## Data set on crystals that contain titanium, with mean nearest-neighbour distances

This entry records mean nearest-neighbour distances of 11 crystals that contain titanium. The values were calculated with LDA, using VASP 6.6.1. The mean atomic mass was derived from the formula alone.

```
crystal             mean nearest-neighbour distance (Å)  mean atomic mass (u)
ZrTiIrMo (F-43m)                                   2.74                106.82
ZrTiSiGe (Pmmm)                                    2.69                 59.95
TiPdRu2Si2 (P-6m2)                                 2.48                 68.77
Ti3TaS8 (P-3m1)                                    2.40                 48.42
Ti2NiPtSi4 (Pm)                                    2.38                 57.73
Ti2InC (P6_3/mmc)                                  2.31                 55.64
Ba2HfTiO6 (Amm2)                                   2.11                 59.70
BaSrTi2O6 (Cm)                                     2.07                 41.67
TiC (P6_3mc)                                       2.01                 29.94
HfTiNi2O6 (R3)                                     1.94                 43.97
TiGaO3 (R3c)                                       1.93                 33.12
```

A tendency showed between mean atomic mass and mean nearest-neighbour distance: the two mostly rose together. Ba2HfTiO6 and Ti3TaS8 did not fit the tendency. Ba2HfTiO6 had the higher mean atomic mass, 59.70 u against 48.42 u, and still the smaller mean nearest-neighbour distance, 2.11 Å against 2.40 Å. In mean nearest-neighbour distance, the table spanned 1.93 Å (TiGaO3) to 2.74 Å (ZrTiIrMo). Although ZrTiSiGe and Ba2HfTiO6 were close in mean atomic mass (59.95 u, 59.70 u), their mean nearest-neighbour distance was not: 2.69 Å for ZrTiSiGe, 2.11 Å for Ba2HfTiO6.